This log entry collects the density of states near the Fermi level and net spin moment per atom of 7 crystals of space group P3m1, calculated at the WC level in FLEUR MaX-R8.1. The geometries used here come from an earlier relaxation with PBEsol. For reference, the mean atomic mass is read off the formula rather than calculated.

```
crystal    DOS within 0.2 eV of the Fermi level (states/eV per atom)  net moment per atom (μB)  mean atomic mass (u)
Al3CoNiRh                                                      0.629                       0.1                    50
TiNbCrN3                                                       0.400                       0.4                    39
TiVCrN3                                                        0.545                       0.4                    32
CoNiRu                                                         1.430                       0.5                    73
CoCuPt                                                         0.917                       0.6                   106
CoPdPt                                                         1.043                       0.9                   120
Co2Ni3Pd                                                       1.208                       0.9                    67
```

Set side by side, mean atomic mass and net spin moment per atom mostly move in the same direction, a higher mean atomic mass going with a larger net spin moment per atom. Not every pair follows the tendency. The mean atomic mass of Al3CoNiRh is higher than that of TiVCrN3 (50 u versus 32 u), while its net spin moment per atom of 0.1 μB is smaller than the 0.4 μB of TiVCrN3.